Computed effective electron masses of crystals with the cubic perovskite structure

This file holds effective electron masses for 8 crystals with the cubic perovskite structure. The values come from PBE calculations run in GPAW. The structures used here come from an earlier relaxation with PBEsol. The mean atomic mass is given by the formula of each crystal. It is not a result of the calculations.

| crystal | mean atomic mass (u) | electron mass (mₑ) |
|---|---|---|
| CsSrF3 | 55.5 | 0.462 |
| YAlO3 | 32.8 | 0.459 |
| CsSnF3 | 61.7 | 0.337 |
| SnPbO3 | 74.8 | 0.252 |
| MgSnO3 | 38.2 | 0.230 |
| CaSnO3 | 41.4 | 0.225 |
| SrSnO3 | 50.9 | 0.204 |
| BaSnO3 | 60.8 | 0.166 |

CsSrF3 has the largest effective electron mass in the table, 0.462 mₑ. BaSnO3 has the smallest effective electron mass, 0.166 mₑ. The mean atomic mass does not follow the effective electron mass in any clear way in these data.